### Calculated values: mean nearest-neighbour distance and elastic constant C44 of crystals that contain strontium

This table gives calculated mean nearest-neighbour distance and elastic constant C44 for 21 crystals that contain strontium. The calculations used PET-OMat-S and were run in UPET. As a quantity determined by the formula, the mean atomic mass is not among the calculated results.

```
crystal             structure  mean nearest-neighbour distance (Å)  C44 (GPa)  mean atomic mass (u)
Sr2MnSnO6              P4/mmm                                2.121       83.7                  44.5
Sr2MnFeO6               Fm-3m                                2.100       83.5                  38.2
SrScMnFeO6                 R3                                2.025       72.5                  33.9
Sr2MnBiO6               Fm-3m                                2.170       53.5                  53.5
Sr2ZrTaO6              P4/mmm                                2.212       51.2                  54.3
SrCuH3       cubic perovskite                                2.037       48.6                  30.8
SrCaRu2O6               Fm-3m                                2.135       48.0                  42.6
SrYFe2O5               P4/mmm                                2.126       45.1                  40.9
SrLi2Si2               I4/mmm                                2.672       39.7                  31.5
SrZnPdGe2               I-4m2                                2.733       33.5                  80.9
Ba3Sr3Zn2N6               P-6                                2.275       30.0                  63.5
Sr3Mn2O8                 R-3m                                1.886       28.8                  38.5
SrPH                      R3m                                1.871       28.5                  39.9
SrCdP                   P-6m2                                2.881       25.6                  77.0
SrMgTeSe                  R3m                                2.977       24.4                  79.6
SrRhAs               P6_3/mmc                                2.738       24.4                  88.5
SrSbH                     R3m                                2.154       21.1                  70.1
Sr2SmIn               Heusler                                3.649       20.0                 110.1
SrHfSb6                P4/mmm                                3.224       12.9                 124.6
Na3SrYSe4               P-43m                                2.855        8.4                  62.4
SrY2Si2                  P4mm                                2.870        1.5                  64.3
```

As a rule, though with some exceptions, the elastic constant C44 is lower for crystals whose mean nearest-neighbour distance is larger. Against this tendency, the elastic constant C44 of Sr2MnBiO6 is higher than that of SrPH, 53.5 GPa as opposed to 28.5 GPa, even though Sr2MnBiO6 has the larger mean nearest-neighbour distance of the two (2.170 Å as opposed to 1.871 Å). Separating the 5 crystals that contain manganese from the rest gives mean elastic constant C44 values of 64.4 GPa and 28.9 GPa respectively. Sr2MnSnO6 and SrCaRu2O6 have nearly the same mean nearest-neighbour distance (2.121 Å and 2.135 Å), but their elastic constant C44 differs clearly: 83.7 GPa against 48.0 GPa. Among these crystals, Sr2MnSnO6 shows the highest elastic constant C44 (83.7 GPa), while SrY2Si2 shows the lowest (1.5 GPa).